Using PET-OMAD-S as implemented in UPET, the density and mean nearest-neighbour distance were computed for 14 crystals of space group Pm. The table summarizes these values. While the other quantities were calculated, the mean atomic mass is obtained simply from the formula.

\begin{tabular}{lrrr}
\hline
crystal & mean atomic mass (u) & density (g/cm³) & mean nearest-neighbour distance (Å) \\
\hline
YAl2BN4 & 26 & 3.966 & 1.77 \\
HfSi5N8 & 31 & 4.468 & 1.75 \\
K2GeSnCl6 & 48 & 2.725 & 2.59 \\
Ga4As3P & 67 & 5.039 & 2.40 \\
MgZn3Se4 & 67 & 4.777 & 2.45 \\
Hf2Ta3V3C8 & 72 & 11.323 & 2.12 \\
Al2GaInSbAs3 & 73 & 4.748 & 2.52 \\
TiMo3Ge8 & 76 & 8.126 & 2.59 \\
Al2GaInSb3As & 85 & 4.941 & 2.59 \\
Zr3Hf3C2N2 & 86 & 9.935 & 2.25 \\
Al2Ga2In4Sb3As5 & 87 & 5.205 & 2.56 \\
WSiGe & 95 & 11.137 & 2.62 \\
Cd6Sn2TeSe7 & 100 & 6.923 & 2.82 \\
PdPt3SiGe3 & 117 & 12.353 & 2.47 \\
\hline
\end{tabular}

Of all the entries, K2GeSnCl6 shows the lowest density and PdPt3SiGe3 the highest, with values of 2.725 g/cm³ and 12.353 g/cm³ respectively. In general, the mean atomic mass is higher where the density is higher, with some exceptions.

The comparison of Hf2Ta3V3C8 with Al2Ga2In4Sb3As5 runs against this pattern. Although Hf2Ta3V3C8 has a higher density (11.323 g/cm³ versus 5.205 g/cm³), its mean atomic mass of 72 u is lower than that of Al2Ga2In4Sb3As5 (87 u). Al2Ga2In4Sb3As5 has heavier atoms than Hf2Ta3V3C8, yet it is less dense. The reason is the volume per atom, which is 27.8 Å³ for Al2Ga2In4Sb3As5 against 10.5 Å³ for Hf2Ta3V3C8. The 3 crystals that contain silicon have a mean density of 9.319 g/cm³, compared with 6.155 g/cm³ for the others.